### Crystals that contain silicon, calculated volume per atom and elastic constant C33

For 10 crystals that contain silicon, the volume per atom and elastic constant C33 were calculated with PET-OMat-S, using UPET. The values are given in the table below. The values of the mean atomic mass follow directly from the chemical formula and are not calculated results.

```json
[
  {"crystal": "IrRuSiGe (P4mm)", "volume per atom (Å³)": 13.836, "C33 (GPa)": 341.2, "mean atomic mass (u)": 98.5},
  {"crystal": "LiFe3Co3Si3Ge (R3m)", "volume per atom (Å³)": 11.806, "C33 (GPa)": 332.3, "mean atomic mass (u)": 46.2},
  {"crystal": "ZrSi2SnC2 (P3m1)", "volume per atom (Å³)": 15.924, "C33 (GPa)": 313.3, "mean atomic mass (u)": 48.4},
  {"crystal": "Co2RuMo3Si3 (P3m1)", "volume per atom (Å³)": 15.065, "C33 (GPa)": 286.1, "mean atomic mass (u)": 65.7},
  {"crystal": "Ti2NiSi (I-4m2)", "volume per atom (Å³)": 14.054, "C33 (GPa)": 215.6, "mean atomic mass (u)": 45.6},
  {"crystal": "NiPtRuSi6 (P3m1)", "volume per atom (Å³)": 14.974, "C33 (GPa)": 200.2, "mean atomic mass (u)": 58.2},
  {"crystal": "Si9Pb (I-4)", "volume per atom (Å³)": 21.952, "C33 (GPa)": 127.8, "mean atomic mass (u)": 46.0},
  {"crystal": "LaZnNi2Si (I4mm)", "volume per atom (Å³)": 16.985, "C33 (GPa)": 119.6, "mean atomic mass (u)": 70.0},
  {"crystal": "Si3Ge2Sn5 (R3m)", "volume per atom (Å³)": 28.785, "C33 (GPa)": 94.0, "mean atomic mass (u)": 82.3},
  {"crystal": "SrIn2Si2 (I4/mmm)", "volume per atom (Å³)": 25.087, "C33 (GPa)": 54.0, "mean atomic mass (u)": 74.7}
]
```

As a rule, the crystals with the larger volume per atom are those with the lower elastic constant C33. An exception is found in ZrSi2SnC2 and Ti2NiSi: ZrSi2SnC2 has the larger volume per atom of the two (15.924 Å³ against 14.054 Å³), yet its elastic constant C33 is higher than that of Ti2NiSi (313.3 GPa against 215.6 GPa). The elastic constant C33 ranges from 54.0 GPa for SrIn2Si2 to 341.2 GPa for IrRuSiGe. The 3 crystals that contain ruthenium have a mean elastic constant C33 of 275.8 GPa, the others one of 179.5 GPa.